## Mean nearest-neighbour distance and formation energy for a set of crystals that contain tantalum

Here we give the mean nearest-neighbour distance and formation energy of 15 crystals that contain tantalum. The values come from r2SCAN calculations in GPAW. Note one point about the mean atomic mass. It is taken from the formula, not calculated.

| crystal | mean atomic mass (u) | mean nearest-neighbour distance (Å) | formation energy (eV/atom) |
|---|---|---|---|
| Ta2Nb2RuMoN6 (P-6) | 69 | 2.06 | -0.7143 |
| Ta5VN6 (P-6) | 87 | 2.07 | -1.2997 |
| TiTaVC3 (Imm2) | 53 | 2.14 | -0.7860 |
| TaN (rock salt) | 97 | 2.20 | -0.9449 |
| Ta3WC4 (Pmmm) | 97 | 2.21 | -0.4923 |
| Ta5MoN6 (P-6m2) | 90 | 2.22 | -1.1509 |
| Ta4AlC3 (P6_3/mmc) | 98 | 2.28 | -0.6935 |
| TaNb3B4 (Pm-3m) | 63 | 2.30 | -0.6908 |
| TaMoSi2 (R-3m) | 83 | 2.52 | 0.1276 |
| Ta2NbSi6 (C222) | 69 | 2.57 | -0.4810 |
| TaW14Mo (I-42m) | 178 | 2.59 | 0.0808 |
| Ta6GaPt (Pm-3) | 169 | 2.65 | -0.2855 |
| TaW (Ama2) | 182 | 2.65 | 0.0787 |
| Ta2NbSb (Ama2) | 144 | 2.71 | -0.2318 |
| Ta5W3 (Cmm2) | 182 | 2.76 | -0.0266 |

The mean nearest-neighbour distance and the formation energy tend to rise together. A larger mean nearest-neighbour distance usually comes with a higher formation energy. Among the departures from this tendency is Ta2NbSb. Its mean nearest-neighbour distance of 2.71 Å exceeds the 2.52 Å of TaMoSi2, whereas its formation energy (-0.2318 eV/atom) is lower than the 0.1276 eV/atom found for TaMoSi2. Compare Ta3WC4 with Ta5MoN6. Their mean nearest-neighbour distance is close, 2.21 Å and 2.22 Å. But the formation energy is -0.4923 eV/atom for Ta3WC4 and -1.1509 eV/atom for Ta5MoN6.